The table lists the minimum direct gap and mean nearest-neighbour distance of 9 single layers, calculated with PBEsol in VASP 6.6.1.

| crystal | minimum direct gap (eV) | mean nearest-neighbour distance (Å) |
|---|---|---|
| WPBr | 0.444 | 2.4996 |
| ZrCl2 | 0.573 | 2.5768 |
| GaTlSe2 | 0.741 | 2.5751 |
| InBi2Sb3Se9 | 0.911 | 2.7927 |
| Na2O | 1.027 | 2.2915 |
| ScInSb2Se6 | 1.100 | 2.6997 |
| NbSeSBr2 | 1.464 | 2.4412 |
| Ge4Br4NCl | 2.221 | 2.2533 |
| Mg2SnBr6 | 3.164 | 2.7024 |

In these crystals, the minimum direct gap and the mean nearest-neighbour distance do not appear to be related in any clear way. The minimum direct gap is largest for Mg2SnBr6, with 3.164 eV, and smallest for WPBr, with 0.444 eV.